### Worked example: maximum gap near the Fermi level, distance to the site's neighbours and change in volume per atom of point defects in crystals that contain sulfur

For this exercise we calculated the maximum gap near the Fermi level, distance to the site's neighbours and change in volume per atom of 13 point defects in crystals that contain sulfur with PBE+D3(BJ), using the unnamed code, and collected the results in the table.

```
crystal      crystal structure                      defect  max. gap near the Fermi level (eV)  mean distance to neighbours (Å)  change in volume (%)
Hf2Sn2Se3S5                 Cm  As-doped, cell of 24 atoms                                0.20                             2.67                  -1.6
BiSb3Te3S3                 R3m                     8.33% P                                0.24                             2.64                  -1.8
InSbTe2S                   R3m   P-doped, cell of 35 atoms                                0.28                             2.83                  -1.8
BiSb3Te4S2                 R3m   P-doped, cell of 30 atoms                                0.29                             2.78                  -1.2
Zr3Se4S2                    R3  Sb-doped, cell of 36 atoms                                0.29                             2.90                  -0.1
Al4TeSeS2                 P3m1  Sn-doped, cell of 32 atoms                                0.36                             2.76                  -0.3
Ga3InS4                   P3m1  Pb-doped, cell of 32 atoms                                0.38                             2.69                   1.2
Mo4SeS7                     Cm                    14.3% Cl                                0.45                             2.53                   0.9
GaInS2                     R3m  Pb-doped, cell of 28 atoms                                0.48                             2.71                   1.6
Hf2SeS3                   P3m1  Cl-doped, cell of 24 atoms                                0.53                             2.65                  -0.4
ZrSeS                     P3m1  Cl-doped, cell of 27 atoms                                0.55                             2.70                  -0.5
Mo3TeSeS4                   Cm  Br-doped, cell of 45 atoms                                0.69                             2.57                   0.8
SiS2                      Ibam  Sn-doped, cell of 48 atoms                                2.27                             2.40                   1.3
```

Compare the change in volume per atom with the maximum gap near the Fermi level: where one is larger, the other is usually larger too. The tendency does not hold for Pb-doped Ga3InS4 and Cl-doped ZrSeS. The change in volume per atom of Pb-doped Ga3InS4 is larger, 1.2 % against -0.5 %, but its maximum gap near the Fermi level, 0.38 eV, is smaller than that of Cl-doped ZrSeS, 0.55 eV. Compare also Pb-doped GaInS2 with Br-doped Mo3TeSeS4. With 1.6 % against 0.8 %, Pb-doped GaInS2 has the larger change in volume per atom, while its maximum gap near the Fermi level is smaller: 0.48 eV for Pb-doped GaInS2 and 0.69 eV for Br-doped Mo3TeSeS4.